# Elastic constant C12, longitudinal speed of sound and mean nearest-neighbour distance of crystals of space group R3m

MACE calculations with MACE-MPA-0 give the elastic constant C12, longitudinal speed of sound and mean nearest-neighbour distance of the 10 crystals of space group R3m listed here. Calculations of this kind cannot confirm that every crystal here can be made. Some exist only on paper.

```
crystal,C12 (GPa),longitudinal speed of sound (km/s),mean nearest-neighbour distance (Å)
CdSnTeSe,32,3.0,2.988
GeTe,20,3.0,2.845
Ga3In2Sb5,30,3.7,2.731
Ga2In3Sb4As,30,3.6,2.718
In7As6P,40,4.0,2.658
Ga2In5N7,81,5.4,2.085
MgCdO2,64,5.3,2.048
Mg2Zn2HgO5,78,5.1,2.018
Mg2Zn2CdO5,78,5.8,2.011
YAsO3,82,5.0,1.904
```

Among these crystals, CdSnTeSe shows the largest mean nearest-neighbour distance and YAsO3 the smallest, with 2.988 Å and 1.904 Å. A larger mean nearest-neighbour distance tends to go with a lower elastic constant C12. One departure: CdSnTeSe exceeds Ga3In2Sb5 in mean nearest-neighbour distance (2.988 Å against 2.731 Å), while its elastic constant C12 of 32 GPa is higher than the 30 GPa of Ga3In2Sb5.